Films with (11-20) faces that contain sulfur with their computed surface energy and mean nearest-neighbour distance

We calculated the surface energy and mean nearest-neighbour distance for 13 films with (11-20) faces that contain sulfur using SevenNet-l3i5 in SevenNet 0.13.0, and the results are gathered in the table.

| crystal | crystal structure | film | surface energy (J/m²) | mean nearest-neighbour distance (Å) |
|---|---|---|---|---|
| ZnS(11-20) | P6_3mc | 7.6 Å | 0.42 | 2.29 |
| LiNbS3(11-20) | R3c | 9.5 Å | 0.27 | 2.32 |
| Zn2CdSe2S(11-20) | P3m1 | 10.1 Å | 0.35 | 2.42 |
| ZnHgSeS(11-20) | P3m1 | 8.1 Å | 0.15 | 2.43 |
| TiS(11-20) | WC type | 6.5 Å | 1.36 | 2.44 |
| Mg2SeS(11-20) | P3m1 | 10.3 Å | 0.50 | 2.47 |
| Cd5Se2S3(11-20) | R3m | 8.4 Å | 0.30 | 2.54 |
| MgCd3Se3S(11-20) | R3m | 8.5 Å | 0.33 | 2.56 |
| Mg3Te2S(11-20) | P3m1 | 8.7 Å | 0.27 | 2.59 |
| Hg3TeSeS(11-20) | P3m1 | 8.9 Å | 0.06 | 2.60 |
| NaYS2(11-20) | R-3m | 7.9 Å | 0.78 | 2.67 |
| SnPbTeS(11-20) | R3m | 6.5 Å | 0.34 | 2.78 |
| Pb2SeS(11-20) | R-3m | 6.5 Å | 0.50 | 2.93 |

At 1.36 J/m², TiS(11-20) tops the table in surface energy, while Hg3TeSeS(11-20) sits at the bottom with 0.06 J/m². There is no clear trend linking the mean nearest-neighbour distance to the surface energy in this set.